**Crystals that contain lithium: density and volume per atom**

Ran 14 crystals that contain lithium in VASP 6.6.1 with PBE. The table lists the resulting density and volume per atom. The mean atomic mass column comes from the formula, not from the calculations.

| crystal | structure | density (g/cm³) | volume per atom (Å³) | mean atomic mass (u) |
|---|---|---|---|---|
| LiY3 | R-3 | 3.55 | 32.01 | 68 |
| LiSb7 | P-6m2 | 6.65 | 26.83 | 107 |
| Li2Sn | P-3m1 | 3.34 | 21.97 | 44 |
| BaLiMnF | P4/nmm | 4.46 | 20.32 | 55 |
| LiGa2 | cubic Laves | 4.40 | 18.40 | 49 |
| Li2Cd | cubic Laves | 3.92 | 17.84 | 42 |
| LiCl | rock salt | 2.07 | 17.02 | 21 |
| LiHf2O2 | P-3m1 | 8.11 | 16.21 | 79 |
| LiW | Cmmm | 10.01 | 15.82 | 95 |
| LiIrP4 | I4_1/amd | 5.66 | 15.81 | 54 |
| Li3F | P-62m | 1.09 | 15.19 | 10 |
| LiSi2 | I4/mmm | 2.35 | 14.87 | 21 |
| LiBe | NiAs type | 1.28 | 10.31 | 8 |
| LiBH3 | Cm | 0.99 | 6.97 | 4 |

Trend: larger volume per atom, higher mean atomic mass. It holds for most rows, not all. Not all pairs follow. For Li2Sn, volume per atom is 21.97 Å³ and mean atomic mass is 44 u. For LiW, volume per atom is 15.82 Å³ and mean atomic mass is 95 u. So the larger volume per atom comes with the lower mean atomic mass here. The volume per atom of LiY3 is the largest here, 32.01 Å³. That of LiBH3 is the smallest, 6.97 Å³.